The electron affinity, minimum direct gap and ionisation energy of 9 films that contain sulfur, calculated at the rSCAN level with VASP, are listed in the table. Prior to these calculations, all structures were relaxed with PBE.

```
crystal	crystal structure	film	electron affinity (eV)	minimum direct gap (eV)	ionisation energy (eV)
Mg5Se2S3(11-20)	R3m	4.1 Å	3.127	3.42	6.513
BaPbSeS(11-20)	R3m	9.0 Å	2.122	2.43	4.326
Pb5SeS4(010)	C2/m	6.4 Å	4.316	0.47	4.618
TiSnS4(110)	Imma	10.2 Å	5.526	1.06	6.585
Pb5Se4S(100)	Immm	8.7 Å	3.646	1.38	5.015
AgGaS2(110)	I-42d	8.2 Å	4.345	1.99	6.258
GeSnTeS(010)	Cm	8.4 Å	3.977	1.17	4.971
CdS(110)	zinc blende	4.2 Å	3.897	2.43	6.325
PbS(110)	rock salt	10.6 Å	4.297	0.29	4.549
```

Crystals with a larger minimum direct gap tend to show a smaller electron affinity. An exception is provided by TiSnS4(110) and PbS(110): TiSnS4(110) has the larger minimum direct gap (1.06 eV against 0.29 eV), yet its electron affinity is larger (5.526 eV against 4.297 eV). The largest minimum direct gap is found for Mg5Se2S3(11-20) (3.42 eV), the smallest for PbS(110) (0.29 eV).